# Calculated density of states near the Fermi level and net spin moment per atom of films that contain chromium

We calculated density of states near the Fermi level and net spin moment per atom for 10 films that contain chromium with PBE. SIESTA was used for all runs. The results are listed below. The geometries used here come from a prior PBEsol relaxation.

```
crystal          crystal structure    film  DOS within 0.2 eV of the Fermi level (states/eV per atom)  net moment per atom (μB)
CrW2MoN4(010)                   Cm   7.1 Å                                                        0.6                      0.13
Sr2CrO4(001)                I4/mmm  18.8 Å                                                        0.4                      0.28
Nb2CrCN2(001)                 Immm  18.4 Å                                                        0.5                      0.39
TaCrO4(010)                   Cmmm   9.8 Å                                                        0.2                      0.50
CrO2(100)                 P4_2/mnm   4.4 Å                                                        0.3                      0.67
CrFeTe2(10-10)               P-3m1  13.9 Å                                                        0.8                      1.07
CrSb2(001)                    Pnnm   6.3 Å                                                        0.5                      1.11
BaCr2As2(101)               I4/mmm   3.8 Å                                                        0.3                      1.60
MnCrTe2(10-10)               P-3m1  10.6 Å                                                        0.6                      1.89
Cr3Te2Se(11-20)              P-6m2   3.8 Å                                                        0.3                      2.00
```

Cr3Te2Se(11-20) has the largest net spin moment per atom in the table, at 2.00 μB. CrW2MoN4(010) has the smallest, at 0.13 μB. In this table the density of states near the Fermi level and the net spin moment per atom show no clear relation. Mean net spin moment per atom: 1.65 μB for the 3 crystals that contain tellurium, 0.67 μB for the rest.